The table lists the ionisation energy, electron affinity and minimum direct gap of 7 films that contain titanium, calculated with PBE in CP2K. The geometries were not optimised in these runs but taken from relaxations performed with PBEsol.

```json
[
  {"crystal": "BaSrTiO4(100)", "crystal structure": "I4mm", "film": "5.9 Å", "ionisation energy (eV)": 3.5, "electron affinity (eV)": 1.74, "minimum direct gap (eV)": 2.050},
  {"crystal": "Ti2N2O(110)", "crystal structure": "Cmc2_1", "film": "20.5 Å", "ionisation energy (eV)": 4.6, "electron affinity (eV)": 2.56, "minimum direct gap (eV)": 2.060},
  {"crystal": "HfTiO4(100)", "crystal structure": "P2_1", "film": "9.7 Å", "ionisation energy (eV)": 7.3, "electron affinity (eV)": 4.94, "minimum direct gap (eV)": 2.359},
  {"crystal": "TiO2(100)", "crystal structure": "P2_1/c", "film": "4.7 Å", "ionisation energy (eV)": 7.7, "electron affinity (eV)": 5.26, "minimum direct gap (eV)": 2.587},
  {"crystal": "TiWO4(001)", "crystal structure": "P2_1/c", "film": "9.8 Å", "ionisation energy (eV)": 4.8, "electron affinity (eV)": 4.60, "minimum direct gap (eV)": 0.517},
  {"crystal": "TiAlBi2O6(11-20)", "crystal structure": "R-3", "film": "11.1 Å", "ionisation energy (eV)": 4.8, "electron affinity (eV)": 3.66, "minimum direct gap (eV)": 1.105},
  {"crystal": "SrTiO3(100)", "crystal structure": "I4/mcm", "film": "8.2 Å", "ionisation energy (eV)": 6.1, "electron affinity (eV)": 3.64, "minimum direct gap (eV)": 2.488}
]
```

The minimum direct gap ranges from 0.517 eV for TiWO4(001) to 2.587 eV for TiO2(100). A higher ionisation energy is, for the most part, accompanied by a larger minimum direct gap. TiWO4(001) and BaSrTiO4(100) run against this tendency. The ionisation energy of TiWO4(001) is higher (4.8 eV against 3.5 eV), yet its minimum direct gap is smaller (0.517 eV against 2.050 eV).